The table lists the electron affinity, minimum direct gap and ionisation energy of 13 films that contain oxygen, as calculated with HSE03 in VASP 6.6.1. The calculations were done on structures that had previously been relaxed with PBE.

<table>
<tr><th>crystal</th><th>crystal structure</th><th>film</th><th>electron affinity (eV)</th><th>minimum direct gap (eV)</th><th>ionisation energy (eV)</th></tr>
<tr><td>MgO(110)</td><td>rock salt</td><td>16.5 Å</td><td>2.4</td><td>3.23</td><td>5.60</td></tr>
<tr><td>SiO2(0001)</td><td>P3_121</td><td>9.2 Å</td><td>4.5</td><td>4.98</td><td>9.44</td></tr>
<tr><td>HfO2(010)</td><td>P2_1/c</td><td>7.8 Å</td><td>1.8</td><td>2.83</td><td>4.64</td></tr>
<tr><td>Zr3Hf2O10(100)</td><td>–</td><td>9 Å, Hf at the surface</td><td>1.7</td><td>4.42</td><td>5.92</td></tr>
<tr><td>TeO2(010)</td><td>P2_12_12_1</td><td>5.1 Å</td><td>2.6</td><td>4.09</td><td>6.64</td></tr>
<tr><td>HfTiO4(100)</td><td>I-4m2</td><td>3.9 Å</td><td>3.2</td><td>5.26</td><td>8.16</td></tr>
<tr><td>Cu2O(111)</td><td>Pn-3m</td><td>12.5 Å</td><td>4.0</td><td>1.51</td><td>5.55</td></tr>
<tr><td>LaAuO2(11-20)</td><td>R-3m</td><td>7.8 Å</td><td>1.7</td><td>3.44</td><td>5.06</td></tr>
<tr><td>SiGeO4(001)</td><td>P2/c</td><td>4.7 Å</td><td>3.9</td><td>5.17</td><td>9.04</td></tr>
<tr><td>ZrO2(100)</td><td>P4_2/nmc</td><td>5.4 Å</td><td>1.9</td><td>3.86</td><td>5.75</td></tr>
<tr><td>ZrHfO4(010)</td><td>Pmmn</td><td>7.2 Å</td><td>2.0</td><td>4.95</td><td>6.89</td></tr>
<tr><td>SiGeN2O(010)</td><td>Cm</td><td>6.0 Å</td><td>4.5</td><td>2.85</td><td>7.36</td></tr>
<tr><td>TiO2(100)</td><td>Pbcn</td><td>6.9 Å</td><td>5.0</td><td>3.73</td><td>8.71</td></tr>
</table>

A tendency can be seen for the minimum direct gap to be larger in crystals whose ionisation energy is higher. This does not hold for every pair. SiGeN2O(010) has a higher ionisation energy than ZrO2(100) (7.36 eV against 5.75 eV), but a smaller minimum direct gap (2.85 eV against 3.86 eV). The minimum direct gap of HfTiO4(100), 5.26 eV, is the largest value in the table. At the other end, 1.51 eV is obtained for Cu2O(111).